### Crystals of space group P2/m: band gaps

For 12 crystals of space group P2/m, band gaps were calculated with GPAW at the r2SCAN+D3(BJ) level, and the results are collected below. As input, the calculations used structures previously relaxed with PBE+D3(BJ). Only the mean atomic mass does not come from the calculations, since it follows directly from the formula.

```
crystal         mean atomic mass (u)  band gap (eV)
MgZnCl4                        38.58          5.033
CaMgCd2Cl8                     47.73          4.452
GeSn3O8                        46.40          2.379
GeSnS4                         53.26          1.065
SnSeS                          76.58          1.015
GaCuCl4                        45.84          0.859
GaCuBr4                        75.48          0.402
GeSnSe2S2                      68.90          0.311
GeSn3Se8                       88.38          0.236
GaCuI4                        106.81          0.000
LiInBi8Te14                   149.17          0.000
LiInBi4Sb4Te14                134.63          0.000
```

With some exceptions, the crystals whose band gap is larger show a lower mean atomic mass. For CaMgCd2Cl8 and GaCuCl4, things go the other way: CaMgCd2Cl8 leads in band gap with 4.452 eV against 0.859 eV, but its mean atomic mass is higher, at 47.73 u compared with 45.84 u. With one element moving down its group, the band gap falls throughout: GaCuCl4 0.859 eV, GaCuBr4 0.402 eV, GaCuI4 0.000 eV.